Point defects in crystals that contain manganese and their maximum atomic spin moment and gap between filled and empty levels

For 11 point defects in crystals that contain manganese I have computed the maximum atomic spin moment and gap between filled and empty levels with PBE, using CP2K. The results are collected in the table below. Before these calculations, I relaxed the structures with a different method, r2SCAN.

```
crystal          crystal structure                                      defect  max. spin moment of an atom (μB)  gap between filled and empty levels (eV)
MnMoO4                        P2/c           Li interstitial, cell of 25 atoms                               2.7                                      0.00
MnCO3                         R-3c                Mn vacancy, cell of 39 atoms                               4.8                                      0.00
MnAl2O4                     spinel                  Bi-doped, cell of 56 atoms                               4.7                                      0.00
Sc2MnSe4                    spinel                Sc vacancy, cell of 27 atoms                               4.6                                      0.00
K2MnS2                        Ibam                                      25% As                               4.5                                      0.00
MnS                           R-3m                  Sb-doped, cell of 28 atoms                               4.6                                      0.05
Li4Nb3Mn3Te2O16                 Cm  Li vacancy (site 2 of 4), cell of 27 atoms                               4.9                                      0.23
Rb2MnS2                       Ibam                 S vacancy, cell of 29 atoms                               4.8                                      0.34
MnNiO3                         R-3            O interstitial, cell of 41 atoms                               2.7                                      0.87
MnF2                      P4_2/mnm                  Ni-doped, cell of 24 atoms                               4.9                                      1.34
Cs2MnTe2                      C2/c                   K-doped, cell of 30 atoms                               4.5                                      1.85
```

For these crystals, maximum atomic spin moment and gap between filled and empty levels seem to vary independently of one another.